## Density of states near the Fermi level, formation energy, density and volume per atom for a set of crystals that contain cobalt

Listed are 10 crystals that contain cobalt together with their density of states near the Fermi level, formation energy, density and volume per atom. The values were calculated in VASP with PBEsol.

\begin{tabular}{lrrrrr}
\hline
crystal & structure & DOS within 0.2 eV of the Fermi level (states/eV per atom) & formation energy (eV/atom) & density (g/cm³) & volume per atom (Å³) \\
\hline
Ca2FeCoO6 & Fm-3m & 0.40 & -1.95 & 4.74 & 10.182 \\
Al4CoNi2Pt & P4/mmm & 0.48 & -0.72 & 8.11 & 12.266 \\
CoNiPdSi6 & P3m1 & 0.21 & -0.45 & 5.30 & 13.657 \\
Co2Pt2SiGe & P-6m2 & 0.70 & -0.29 & 12.97 & 12.987 \\
Co2NiSiGe2 & P3m1 & 0.55 & -0.22 & 8.36 & 11.577 \\
NbCo3 & Cu3Au type & 0.99 & -0.21 & 9.74 & 11.500 \\
CoNi2W2Si4 & P3m1 & 0.32 & -0.09 & 8.77 & 13.806 \\
Cd2Co3Ni3C2 & P-4m2 & 0.73 & 0.01 & 9.15 & 10.918 \\
MnFe5Co2Pd2 & Amm2 & 0.97 & 0.09 & 9.29 & 11.878 \\
Co2NiRu & P3m1 & 1.17 & 0.12 & 10.25 & 11.242 \\
\hline
\end{tabular}

Taken as a whole, the data suggest that a higher formation energy is usually accompanied by a higher density of states near the Fermi level. CoNi2W2Si4 and Co2Pt2SiGe illustrate that the relation is not strict: CoNi2W2Si4 has the higher formation energy of the two (−0.09 eV/atom against −0.29 eV/atom), yet the lower density of states near the Fermi level (0.32 states/eV per atom against 0.70 states/eV per atom). The formation energy ranges from −1.95 eV/atom for Ca2FeCoO6 to 0.12 eV/atom for Co2NiRu.

These results do not indicate whether every crystal listed can be prepared. Some of them have not been made and exist only in calculations.